Values of density of states near the Fermi level, distance to the site's neighbours and change in volume per atom for point defects in crystals that contain molybdenum

The table lists the density of states near the Fermi level, distance to the site's neighbours and change in volume per atom of 9 point defects in crystals that contain molybdenum, calculated with PBE in VASP.

```
crystal     crystal structure                      defect  DOS within 0.4 eV of the Fermi level (states/eV per atom)  mean distance to neighbours (Å)  change in volume (%)
Nb2WMo                   Pmm2                    12.5% Pb                                                       0.63                             3.04                 2.102
AlMo3                   Pm-3n  Ag-doped, cell of 32 atoms                                                       0.48                             2.81                 0.625
Mo                        bcc  Ta-doped, cell of 32 atoms                                                       0.62                             2.76                 0.416
W3MoSi6Ge2               Imm2                    8.33% Zn                                                       0.25                             2.68                 0.647
TiMo3CN3                 P3m1                       25% F                                                       0.48                             2.46                 4.664
WMo3N4                  P-3m1  Sb-doped, cell of 32 atoms                                                       0.41                             2.41                 2.577
NbWMoC3                  P3m1   N-doped, cell of 24 atoms                                                       0.33                             2.23                −0.464
WMoC2                    Pmm2                       25% B                                                       0.36                             2.23                 2.163
MoB2                 P6_3/mmc   C-doped, cell of 48 atoms                                                       0.29                             1.70                −0.322
```

No crystal in the table exceeds Nb2WMo with 12.5% Pb in density of states near the Fermi level (0.63 states/eV per atom), and none falls below W3MoSi6Ge2 with 8.33% Zn (0.25 states/eV per atom). Crystals with a larger distance to the site's neighbours tend to have a higher density of states near the Fermi level. The trend does not hold for W3MoSi6Ge2 with 8.33% Zn relative to WMoC2 with 25% B: distance to the site's neighbours 2.68 Å against 2.23 Å, density of states near the Fermi level 0.25 states/eV per atom against 0.36 states/eV per atom. The crystal with the larger distance to the site's neighbours thus has the lower density of states near the Fermi level.